This table gathers calculated values of the maximum gap near the Fermi level, substitution energy and distance to the site's neighbours for 15 antimony-doped crystals that contain sulfur. All of them come from PBEsol calculations run in the unnamed code.

```
crystal      crystal structure                                                               defect  max. gap near the Fermi level (eV)  substitution energy (eV)  mean distance to neighbours (Å)
CuCSN                      R3m                                           Sb-doped, cell of 32 atoms                               1.456                       1.9                             2.08
BeCd3S4                  P-43m                                           Sb-doped, cell of 32 atoms                               0.795                       3.0                             2.40
CdAg2SiS4               Pmn2_1                                           Sb-doped, cell of 32 atoms                               0.663                       2.5                             2.50
Zn3CdSO3                    Pm  Sb-doped, +1.5% biaxial strain in the (001) plane, cell of 32 atoms                               0.935                       1.1                             2.34
ScInS2                P6_3/mmc                                           Sb-doped, cell of 32 atoms                               0.394                       2.7                             2.95
ScIn3S6                     R3                                           Sb-doped, cell of 30 atoms                               0.320                       2.5                             2.88
Mg4TeS3                     Pm                                           Sb-doped, cell of 32 atoms                               0.958                       2.1                             2.77
Pb7Te2S5                  C2/m                                           Sb-doped, cell of 28 atoms                               0.257                       1.1                             2.87
Cd5HgS6                   P3m1                                           Sb-doped, cell of 36 atoms                               0.260                       2.6                             2.73
Zn5Be2Se3S4                R3m                                           Sb-doped, cell of 42 atoms                               1.002                       2.7                             2.47
MgCu2SiS4               Pmn2_1                                           Sb-doped, cell of 32 atoms                               1.185                       2.6                             2.51
Mg2Pb4Se3S3                 Cm                                           Sb-doped, cell of 24 atoms                               0.220                       2.1                             3.04
Mg2Zn3S5                   R3m                                           Sb-doped, cell of 40 atoms                               1.282                       4.6                             2.69
CdCu2SiS4               Pmn2_1                                           Sb-doped, cell of 32 atoms                               0.676                       2.5                             2.51
Zn2CdHgS4                 P3m1                                           Sb-doped, cell of 32 atoms                               0.464                       3.0                             2.69
```

As a broad tendency, the crystals with a larger maximum gap near the Fermi level are the ones with a smaller distance to the site's neighbours, though not in every case. The comparison between Sb-doped Mg2Zn3S5 and Sb-doped BeCd3S4 departs from this pattern, since Sb-doped Mg2Zn3S5 has the larger maximum gap near the Fermi level, 1.282 eV against 0.795 eV, while its distance to the site's neighbours is larger, 2.69 Å against 2.40 Å. A mean distance to the site's neighbours of 2.37 Å is found for the 3 crystals that contain copper, and one of 2.69 Å for the remaining crystals. The defect energies are for neutral defects, where atoms are exchanged with the pure elements.